Computed elastic constant C11, formation energy and elastic constant C33 of crystals that contain tungsten

Below are elastic constant C11, formation energy and elastic constant C33 of 10 crystals that contain tungsten. They come from MACE-MPA-0 calculations run in MACE.

| crystal | structure | C11 (GPa) | formation energy (eV/atom) | C33 (GPa) |
|---|---|---|---|---|
| VWN2 | P-3m1 | 577.27 | -0.60 | 719.3 |
| Co3Pt2W5 | P4/mmm | 516.64 | -0.05 | 552.4 |
| Ti4WMo3C4N4 | P3m1 | 487.49 | -0.62 | 540.6 |
| Nb2WCN2 | P-6m2 | 444.83 | -0.53 | 567.4 |
| HfWMoC2 | R3m | 430.95 | -0.25 | 438.8 |
| HfTiWC2 | R3m | 404.08 | -0.58 | 418.3 |
| TiWSiC | R3m | 330.56 | -0.44 | 263.6 |
| CoWGe | P3_112 | 268.53 | 0.11 | 362.8 |
| ReWS6 | P4/m | 152.48 | -0.05 | 221.0 |
| ZrWS4 | I-4 | 26.87 | -0.66 | 27.9 |

The elastic constant C33 and the elastic constant C11 tend to rise together. One exception involves Nb2WCN2 and Co3Pt2W5. Of the two, Nb2WCN2 has the higher elastic constant C33, 567.4 GPa to 552.4 GPa. Its elastic constant C11, at 444.83 GPa, is lower than the 516.64 GPa of Co3Pt2W5.

Of all entries, VWN2 has the highest elastic constant C11 (577.27 GPa). ZrWS4 has the lowest (26.87 GPa). For the 3 crystals that contain nitrogen, the mean elastic constant C11 is 503.20 GPa. For the rest it is 304.30 GPa.